The mean nearest-neighbour distance, formation energy and density in this table belong to 11 crystals of space group Imm2 that contain carbon and result from calculations with PET-OMat-S in UPET.

```
crystal     mean nearest-neighbour distance (Å)  formation energy (eV/atom)  density (g/cm³)
Ta5NbC2N4                                  2.11                       -0.90             12.7
GePb3C2                                    2.42                        1.11              8.5
NbW3C4                                     2.20                       -0.20             13.3
Ti3Nb2C2N3                                 2.16                       -1.17              6.3
GeC3                                       1.64                        0.64              5.2
Cd2ReC2                                    2.16                        0.99              7.6
HfTi2CN2                                   2.15                       -1.51              8.2
Hf2TiCN2                                   2.22                       -1.54             10.9
TaNbMoC3                                   2.20                       -0.35             10.2
Ta2SeC                                     2.38                       -0.31             12.8
Ta3CN2                                     2.10                       -0.90             13.7
```

Of all entries, Ta3CN2 shows the highest density (13.7 g/cm³) and GeC3 the lowest (5.2 g/cm³). Knowing the density of a crystal here tells you little about its mean nearest-neighbour distance. If you average the density over the 4 crystals that contain tantalum, you get 12.3 g/cm³. For the remaining crystals you get 8.6 g/cm³.